### Crystals that contain gallium and their calculated band gap and effective electron mass

In a series of VASP calculations with PBEsol, the band gap and effective electron mass were determined for 11 crystals that contain gallium, and the table summarizes the outcome.

| crystal | structure | band gap (eV) | electron mass (mₑ) |
|---|---|---|---|
| Ga5Sb2AsP2 | Cm | 0.333 | 0.04 |
| Ga2CuPS2 | I-4m2 | 0.437 | 0.12 |
| Ga2PbTe4 | Cccm | 0.538 | 0.14 |
| Al3Ga2BAs6 | P31m | 0.602 | 0.08 |
| Al2Ga3InAs4P2 | Pm | 0.862 | 0.07 |
| Y3Al3Ga2N8 | Pm | 1.318 | 0.25 |
| ScGaBi2O6 | R3 | 2.997 | 0.63 |
| Sc3AlGa4O12 | P1 | 3.081 | 0.36 |
| ScAl6GaN8 | F-43m | 3.286 | 0.52 |
| SrHfGa2O6 | R32 | 3.317 | 0.44 |
| Y2AlGaO6 | Cm | 3.809 | 0.44 |

The effective electron mass of ScGaBi2O6, 0.63 mₑ, is the largest in the set, whereas that of Ga5Sb2AsP2, 0.04 mₑ, is the smallest. Crystals with a larger band gap tend to have a larger effective electron mass as well, although the trend is not strict.

An exception to the trend appears when SrHfGa2O6 is compared with ScGaBi2O6. The band gap of SrHfGa2O6, 3.317 eV, is larger than that of ScGaBi2O6, 2.997 eV, and still its effective electron mass is smaller, 0.44 mₑ against 0.63 mₑ. The mean effective electron mass amounts to 0.50 mₑ among the 3 crystals that contain scandium and to 0.20 mₑ among the remaining ones.

Band gaps calculated with PBEsol are usually smaller than measured ones.